Minimum direct gap and ionisation energy of films that contain oxygen

The following table summarizes the minimum direct gap and ionisation energy of 7 films that contain oxygen, as calculated with the unnamed code at the r2SCAN level.

```
crystal	crystal structure	film	minimum direct gap (eV)	ionisation energy (eV)
KBrO3(11-20)	R3m	14.8 Å	4.4	6.7
ScZnAlO4(11-20)	R3m	6.4 Å	3.8	6.3
La2O3(11-20)	P-3m1	3.9 Å	3.5	4.2
TiO2(110)	rutile	16.2 Å	2.0	7.6
Cu2O(111)	Pn-3m	9.8 Å	0.7	4.8
Al2O3(11-20)	R-3c	4.8 Å	3.7	7.0
NbVO5(010)	Cm	9.2 Å	2.2	7.0
```

The ionisation energy does not vary in any systematic way with the minimum direct gap for these crystals. The smallest minimum direct gap is obtained for Cu2O(111), with 0.7 eV, and the largest for KBrO3(11-20), with 4.4 eV.